For 11 crystals of space group C2/c we calculated the Debye temperature and band gap with PBE, using the unnamed plane-wave code, and collected the results in the table below.

```
crystal    elastic Debye temperature (K)  band gap (eV)
BaNaCuO2                          205.86          1.777
BaS2                              206.89          1.548
YTaO4                             432.70          4.133
Ba2MnO3                           292.01          0.709
ScNbO4                            464.87          3.336
SrCa2                             172.69          0.000
Sr2Ca                             144.95          0.000
BaCuAgO2                          220.94          1.720
ScTaO4                            422.64          3.777
NaLiAg2O2                         246.80          1.083
LuTaO4                            389.62          4.121
```

Of the crystals listed, ScNbO4 has the highest Debye temperature (464.87 K) and Sr2Ca the lowest (144.95 K). As a rule, the Debye temperature is higher where the band gap is larger. This is a tendency, not a strict law. Compare BaNaCuO2 with Ba2MnO3. Although BaNaCuO2 has the larger band gap (1.777 eV, against 0.709 eV), its Debye temperature of 205.86 K is lower than the 292.01 K of Ba2MnO3. The 3 crystals that contain tantalum have a mean Debye temperature of 414.99 K. The others have a mean of 244.38 K.

With PBE, calculated band gaps tend to come out smaller than measured values.